# Surface energy, electron affinity and mean nearest-neighbour distance of films with (11-20) faces

This table collects surface energy, electron affinity and mean nearest-neighbour distance for 15 films with (11-20) faces, each calculated with PBEsol in VASP 6.6.1.

| crystal | crystal structure | film | surface energy (J/m²) | electron affinity (eV) | mean nearest-neighbour distance (Å) |
|---|---|---|---|---|---|
| MgO2(11-20) | R-3m | 7.9 Å | 1.528 | 2.3 | 1.6578 |
| AlN(11-20) | P6_3/mmc | 9.9 Å | 2.145 | 2.7 | 1.8895 |
| Ga5Sb2As2P(11-20) | R3m | 8.2 Å | 0.558 | 4.1 | 2.4515 |
| BiSb3(11-20) | R3m | 6.6 Å | 0.502 | 4.4 | 2.8241 |
| Al3In2As5(11-20) | R3m | 6.2 Å | 0.703 | 4.9 | 2.4830 |
| InCuO2(11-20) | P6_3/mmc | 5.0 Å | 0.983 | 4.3 | 1.8808 |
| InAgSe2(11-20) | P3m1 | 4.3 Å | 0.205 | 3.9 | 2.5181 |
| LiAgCl2(11-20) | R3m | 4.0 Å | 0.128 | 3.0 | 2.3611 |
| MgAl2Si2(11-20) | P-3m1 | 4.1 Å | 0.958 | 4.3 | 2.5319 |
| MgO(11-20) | wurtzite | 13.2 Å | 1.468 | 2.6 | 1.9480 |
| MgGeN2(11-20) | P3m1 | 9.6 Å | 1.156 | 4.0 | 1.8547 |
| InAs(11-20) | wurtzite | 6.4 Å | 0.517 | 4.3 | 2.6235 |
| GaIn2P3(11-20) | P3m1 | 4.1 Å | 0.563 | 3.7 | 2.3895 |
| Al3In2P5(11-20) | R3m | 4.0 Å | 0.669 | 3.8 | 2.3547 |
| GaInAs2(11-20) | R3m | 4.2 Å | 0.470 | 3.7 | 2.4548 |

Of all entries, BiSb3(11-20) has the largest mean nearest-neighbour distance (2.8241 Å) and MgO2(11-20) the smallest (1.6578 Å). On the whole, mean nearest-neighbour distance runs against surface energy: where the surface energy is higher, the mean nearest-neighbour distance tends to be smaller. Compare MgAl2Si2(11-20) with LiAgCl2(11-20). MgAl2Si2(11-20) has the higher surface energy, 0.958 J/m² against 0.128 J/m², and still its mean nearest-neighbour distance of 2.5319 Å is larger than the 2.3611 Å of LiAgCl2(11-20).